This table gives 8 crystals of the WC type and their net spin moment per atom and lattice parameter c. All values come from PBE calculations run in VASP.

| crystal | net moment per atom (μB) | c (Å) |
|---|---|---|
| TiAu | 0.4 | 4.5490 |
| FePd | 1.6 | 4.3286 |
| TbTe | 3.1 | 4.1021 |
| HfFe | 0.0 | 3.9342 |
| AgRu | 0.5 | 4.8258 |
| LaTm | 0.6 | 5.9774 |
| FePt | 1.6 | 4.3649 |
| FeNi | 1.6 | 4.1290 |

No clear link between the net spin moment per atom and the lattice parameter c appears in these data. Down the group, the lattice parameter c rises at each step: FeNi 4.1290 Å, FePd 4.3286 Å, FePt 4.3649 Å. The lattice parameter c of LaTm is 5.9774 Å. This is the largest value in the table. The lattice parameter c of HfFe is the smallest, at 3.9342 Å.